Values of minimum direct gap, electron affinity and ionisation energy for 6 films that contain zinc are given below. They were computed with SIESTA 5.4.2 using vdW-DF-cx. Input structures: relaxed with PBE.

| crystal | crystal structure | film | minimum direct gap (eV) | electron affinity (eV) | ionisation energy (eV) |
|---|---|---|---|---|---|
| Ca2Zn3CdSb4(10-11) | – | 14 Å, Cd at the surface | 0.622 | 3.38 | 3.90 |
| CaZn2Sb2(10-11) | – | 14 Å, Zn at the surface | 0.589 | 3.46 | 3.91 |
| Ca2MgZn3Sb4(10-11) | – | 14 Å, Mg at the surface | 0.559 | 2.76 | 3.32 |
| MgZn4CdO6(010) | Cm | 15.1 Å | 1.234 | 5.12 | 6.35 |
| Ca2Zn3SnSb4(10-11) | – | 14 Å, Sn at the surface | 0.494 | 3.13 | 3.61 |
| ZnSiN2(11-20) | R3m | 7.6 Å | 1.253 | 4.21 | 5.47 |

Sorted by ionisation energy, the crystals appear in exactly the same order as sorted by electron affinity. Electron affinity ranges from 2.76 eV for Ca2MgZn3Sb4(10-11) to 5.12 eV for MgZn4CdO6(010).